**How crystals that contain zirconium compare in formation energy and mean nearest-neighbour distance**

For 16 crystals that contain zirconium, we calculated the formation energy and mean nearest-neighbour distance. The calculations used optB88-vdW and were carried out in VASP 6.6.1.

```
crystal,structure,formation energy (eV/atom),mean nearest-neighbour distance (Å)
Zr2Ta,P3m1,0.12,2.920
ZrMo,CsCl type,0.04,2.888
ZrZn2,cubic Laves,-0.28,2.760
Zr2AlSb3,P-4m2,-0.58,2.929
ZrTe,WC type,-0.91,2.936
ZrPtSi,half-Heusler,-1.01,2.658
ZrHfC2,R-3m,-1.06,2.334
ZrSe2,fluorite,-1.08,2.859
ZrMoN2,P312,-1.11,2.229
ZrSe2,P4_2/nmc,-1.14,2.696
Zr5Se4,I4/m,-1.17,2.795
ZrSe2,P2_1/c,-1.31,2.687
ZrSe2,CdI2 type,-1.40,2.707
ZrNb3N4,P-6m2,-1.48,2.219
Zr4TiN5,R-3m,-1.95,2.256
Ba3Zr2O7,I4/mmm,-3.56,2.268
```

There is a clear tendency here. The formation energy is usually higher when the mean nearest-neighbour distance is larger. Zr5Se4 and ZrPtSi break the pattern. The mean nearest-neighbour distance of Zr5Se4, 2.795 Å, is larger than the 2.658 Å of ZrPtSi. Even so, its formation energy is lower: -1.17 eV/atom against -1.01 eV/atom.

Zr4TiN5 and Ba3Zr2O7 have nearly the same mean nearest-neighbour distance, 2.256 Å and 2.268 Å. Their formation energy differs clearly, -1.95 eV/atom against -3.56 eV/atom. At the top of the mean nearest-neighbour distance scale sits ZrTe, with 2.936 Å. At the bottom sits ZrNb3N4, with 2.219 Å.